Films that contain silicon: electron affinity and minimum direct gap

Below are the electron affinity and minimum direct gap of 8 films that contain silicon. The values come from r2SCAN+D3(BJ) calculations done in GPAW 26.7.0, not from measurement. We did not relax the structures with the same method: that step was done with PBEsol.

```
crystal,crystal structure,film,electron affinity (eV),minimum direct gap (eV)
SrSi2(11-20),R-3m,5.8 Å,1.90,0.186
BeSiP2(11-20),R3m,10.8 Å,5.12,1.089
SiGeSn2(11-20),R3m,"4.3 Å, H-capped",3.05,2.190
Si2Sn(11-20),P3m1,"4.1 Å, H-capped",2.90,2.269
GeSiC2(11-20),R3m,"9.5 Å, H-capped",2.46,2.508
Si3N4(0001),P6_3/m,5.8 Å,3.57,2.842
SiC(110),zinc blende,"4.6 Å, H-capped",2.35,3.304
SiGeO4(100),P2_1,4.4 Å,3.76,5.089
```

SiGeO4(100) has the largest minimum direct gap in the table, 5.089 eV, and SrSi2(11-20) the smallest, 0.186 eV. Sorting by the electron affinity does not put the minimum direct gap in any recognisable order here. The 3 crystals that contain germanium have a mean minimum direct gap of 3.262 eV, the others one of 1.938 eV.